This table covers 9 crystals that contain selenium. The columns give volume per atom, band gap and density, calculated with sX-LDA in VASP.

```
crystal     structure  volume per atom (Å³)  band gap (eV)  density (g/cm³)
HgCdSe2            Cm                28.296           0.59              6.9
TlCd2AgSe4      I-42m                28.084           0.67              6.3
ZnCd2HgSe4         Cm                26.670           1.07              6.3
InCd2AgSe4      I-42m                27.572           1.12              5.7
In2TeSe          P3m1                31.560           0.47              5.7
ZnCdSe2            Cm                25.165           1.75              5.5
Y2Se3           P-3m1                25.500           1.52              5.4
Ga2TeSe          P3m1                26.696           0.90              5.4
Al2TeSe          P3m1                26.871           1.24              4.0
```

Sorted by volume per atom, the crystals show a mostly falling band gap. A crystal with a larger volume per atom usually has a smaller band gap. InCd2AgSe4 does not follow this. Its volume per atom is larger than that of Ga2TeSe, 27.572 Å³ against 26.696 Å³. Yet its band gap is larger: 1.12 eV against 0.90 eV. The volume per atom is largest for In2TeSe (31.560 Å³) and smallest for ZnCdSe2 (25.165 Å³).